**Calculated ionisation energy, minimum direct gap and mean nearest-neighbour distance of films with (110) faces**

For 8 films with (110) faces, we calculated the ionisation energy, minimum direct gap and mean nearest-neighbour distance with r2SCAN, using VASP, and collect the results in the following table.

| crystal | crystal structure | film | ionisation energy (eV) | minimum direct gap (eV) | mean nearest-neighbour distance (Å) |
|---|---|---|---|---|---|
| MgSe(110) | zinc blende | 8.4 Å | 6.52 | 3.484 | 2.511 |
| RbKIBr(110) | P4/mmm | 10.4 Å | 5.99 | 4.746 | 3.463 |
| HfO2(110) | I4_1/amd | 8.4 Å | 6.61 | 4.450 | 1.974 |
| Al2InN3(110) | Cmc2_1 | 4.9 Å | 5.11 | 1.317 | 1.872 |
| SrS(110) | rock salt | 16.9 Å | 4.27 | 2.524 | 2.956 |
| AlSb(110) | zinc blende | 13.1 Å | 5.08 | 1.550 | 2.663 |
| GaSb(110) | zinc blende | 8.6 Å | 4.74 | 1.251 | 2.644 |
| TlCl(110) | rock salt | 11.2 Å | 5.48 | 2.415 | 3.102 |

At the two ends of the range in ionisation energy are HfO2(110), with 6.61 eV, and SrS(110), with 4.27 eV. In most cases, a higher ionisation energy goes together with a larger minimum direct gap. The trend does not hold for Al2InN3(110) and SrS(110). Although Al2InN3(110) has the higher ionisation energy of the two (5.11 eV against 4.27 eV), its minimum direct gap is smaller than that of SrS(110) (1.317 eV against 2.524 eV).